We calculated the formation energies of 6 crystals that contain tin with PBE. The calculations were run in GPAW 26.7.0. The results are in the table. The mean atomic mass is fixed by the formula. The calculations do not change it.

```
crystal          formation energy (eV/atom)  mean atomic mass (u)
SnSiO4 (Immm)                       -1.9555                    35
RbTlSnF6 (P3m1)                     -2.4983                    58
Sn3TeS2 (P-3m1)                     -0.3488                    91
GeSnSb4Se8 (P1)                     -0.2256                    94
IrSn4 (Ccce)                        -0.1781                   133
Si6SnPb9 (P3m1)                      0.4004                   135
```

There is a trend in the table. Crystals with a higher mean atomic mass tend to have a higher formation energy. RbTlSnF6 and SnSiO4 go against this trend. The mean atomic mass of RbTlSnF6 is higher (58 u against 35 u). But its formation energy is lower (-2.4983 eV/atom against -1.9555 eV/atom). Si6SnPb9 has the highest formation energy in the table, at 0.4004 eV/atom. RbTlSnF6 has the lowest formation energy, at -2.4983 eV/atom.